**Results for crystals of space group P4/nmm: density of states near the Fermi level, volume per atom and maximum zone-centre phonon frequency without LO shift**

Below are density of states near the Fermi level, volume per atom and maximum zone-centre phonon frequency without LO shift of 6 crystals of space group P4/nmm, all computed with vdW-DF-cx using SIESTA.

```
crystal  DOS within 0.2 eV of the Fermi level (states/eV per atom)  volume per atom (Å³)  max. phonon at Γ, no LO shift (cm⁻¹)
LaFeSi                                                         0.9                  19.3                                 391.1
AgPt                                                           0.9                  15.9                                 189.3
HfSiTe                                                         0.2                  21.7                                 328.0
NaAlSi                                                         0.1                  20.9                                 398.5
PtRu                                                           0.9                  14.3                                 243.5
CsCdSb                                                         0.1                  35.8                                 145.4
```

The highest maximum zone-centre phonon frequency without LO shift belongs to NaAlSi (398.5 cm⁻¹), the lowest to CsCdSb (145.4 cm⁻¹). Here the maximum zone-centre phonon frequency without LO shift and the volume per atom are not clearly related. Averaged over the 3 crystals that contain silicon, the maximum zone-centre phonon frequency without LO shift is 372.5 cm⁻¹. For the rest it is 192.7 cm⁻¹.